### Calculated maximum shift of a host atom and defect formation energy for selenium vacancies in crystals that contain selenium

I used SevenNet 0.13.0 with SevenNet-0+D3(BJ) to calculate the maximum shift of a host atom and defect formation energy of the 13 selenium vacancies in crystals that contain selenium in this table.

```
crystal      crystal structure                                                                                defect  max. shift of a host atom (Å)  defect formation energy (eV)
Mo2TeSe3                  P3m1  Se vacancy (site 3 of 3), −1.5% biaxial strain in the (0001) plane, cell of 23 atoms                          0.055                          2.90
SnSeS                   P2_1/m                 Se vacancy, +1.6% biaxial strain in the (100) plane, cell of 23 atoms                          0.292                          0.93
Ga2SeS                    P3m1                                            Se vacancy (site 1 of 4), cell of 47 atoms                          0.363                          2.03
Sb2Te2Se                   R3m                                                          Se vacancy, cell of 34 atoms                          0.100                          1.17
AlHSe2                    Pnma                                            Se vacancy (3-fold site), cell of 31 atoms                          1.992                          1.58
MgHgSe2                   P3m1                                  Se vacancy (next to 3 Hg and 1 Mg), cell of 35 atoms                          1.272                          1.28
MgCd4Te2Se3                 Cm                                           Se vacancy (next to 4 Cd), cell of 29 atoms                          1.211                          2.53
PtSeS                     P3m1                                            Se vacancy (site 2 of 2), cell of 23 atoms                          0.105                          1.09
Ga2In2Se3S                P3m1    Se vacancy (site 2 of 3), +1% biaxial strain in the (0001) plane, cell of 31 atoms                          0.387                          2.34
Sn4Se3S5                    Cm                                            Se vacancy (site 2 of 3), cell of 23 atoms                          0.844                          1.40
Zr2Hf3Se7S3               P3m1                                            Se vacancy (site 7 of 7), cell of 59 atoms                          0.151                          3.01
Bi2Sb2Se3S3                R3m                                            Se vacancy (site 2 of 3), cell of 29 atoms                          0.237                          1.34
Ga4Se3S                   P3m1  Se vacancy (site 3 of 3), −2.4% biaxial strain in the (0001) plane, cell of 31 atoms                          0.297                          2.04
```

Of all entries, the Se vacancy in Zr2Hf3Se7S3 comes out with the highest defect formation energy (3.01 eV). The lowest defect formation energy is that of the Se vacancy in SnSeS, at 0.93 eV. I see no clear relation between maximum shift of a host atom and defect formation energy in this table. The Se vacancy in SnSeS and the Se vacancy in Ga4Se3S have nearly the same maximum shift of a host atom (0.292 Å and 0.297 Å) but clearly different defect formation energies: 0.93 eV and 2.04 eV. For these energies the defects are neutral, and atoms are added or removed by exchange with the pure elements.